Distance to the site's neighbours and substitution energy computed for tellurium-doped crystals that contain arsenic

We used GPAW 26.7.0 with PBE to calculate the distance to the site's neighbours and substitution energy of 9 tellurium-doped crystals that contain arsenic, and the table summarizes what came out.

\begin{tabular}{lrrrr}
\hline
crystal & crystal structure & defect & mean distance to neighbours (Å) & substitution energy (eV) \\
\hline
Al2AsP & P3m1 & Te-doped, +1.2\% biaxial strain in the (0001) plane, cell of 36 atoms & 2.71 & 1.5 \\
GaAs & zinc blende & Te-doped, cell of 32 atoms & 2.74 & 0.8 \\
Nb4AsP3 & Pmm2 & Te-doped, cell of 32 atoms & 2.70 & 1.3 \\
CaMgAsBr & Pmm2 & Te-doped, cell of 32 atoms & 2.95 & 0.1 \\
Al5SbAs4 & I-4 & Te-doped, cell of 40 atoms & 2.75 & 0.5 \\
B2AsN & P-4m2 & Te-doped, cell of 32 atoms & 2.15 & 3.6 \\
Ga3Sb2As & P3m1 & Te-doped, cell of 24 atoms & 2.80 & 0.1 \\
Al4GaSbAs4 & R3m & Te-doped, cell of 30 atoms & 2.75 & 1.0 \\
Na2Re2AsP & P4mm & Te-doped, +3\% biaxial strain in the (001) plane, cell of 24 atoms & 2.69 & 1.1 \\
\hline
\end{tabular}

Te-doped CaMgAsBr stands out with the largest distance to the site's neighbours, 2.95 Å, whereas the smallest value, 2.15 Å, is found for Te-doped B2AsN. The distance to the site's neighbours and the substitution energy broadly move in opposite directions: a larger distance to the site's neighbours usually comes with a lower substitution energy. A counterexample is Te-doped Al2AsP, whose distance to the site's neighbours (2.71 Å) is larger than that of Te-doped Na2Re2AsP (2.69 Å) but whose substitution energy (1.5 eV) is higher than the value for Te-doped Na2Re2AsP (1.1 eV). Defect energies are given for neutral defects, with the pure elements as the source and sink of atoms.